### Crystals of three elements: Fermi velocity and density of states near the Fermi level

The Fermi velocity and density of states near the Fermi level listed here for 9 crystals of three elements are calculated values (PBEsol, Quantum ESPRESSO). Structures were relaxed beforehand with LDA. The mean atomic mass is given by the formula rather than calculated.

```
crystal           mean Fermi velocity (×10⁵ m/s)  mean atomic mass (u)  DOS within 0.2 eV of the Fermi level (states/eV per atom)
Fe2CoNi (P4/mmm)                           2.799                  57.3                                                        1.2
RuWN2 (Pmm2)                               3.130                  78.2                                                        0.5
CuBSe2 (P3m1)                              3.604                  58.1                                                        0.3
ZrMoN2 (P-3m1)                             3.694                  53.8                                                        0.3
AgPtMo2 (Pmm2)                             3.843                 123.7                                                        0.6
WMoN2 (Pmm2)                               5.692                  77.0                                                        0.5
NbWB2 (Amm2)                               6.021                  74.6                                                        0.4
InAuSn2 (P-3m1)                            9.372                 137.3                                                        0.4
AgAuSn2 (P-3m1)                           10.920                 135.6                                                        0.3
```

No crystal in the table exceeds AgAuSn2 in Fermi velocity (10.920 ×10⁵ m/s), and none falls below Fe2CoNi (2.799 ×10⁵ m/s). On the whole, the Fermi velocity is higher for crystals whose mean atomic mass is higher. The tendency fails for RuWN2 compared with ZrMoN2. Its mean atomic mass is higher (78.2 u against 53.8 u), but its Fermi velocity is lower (3.130 ×10⁵ m/s against 3.694 ×10⁵ m/s).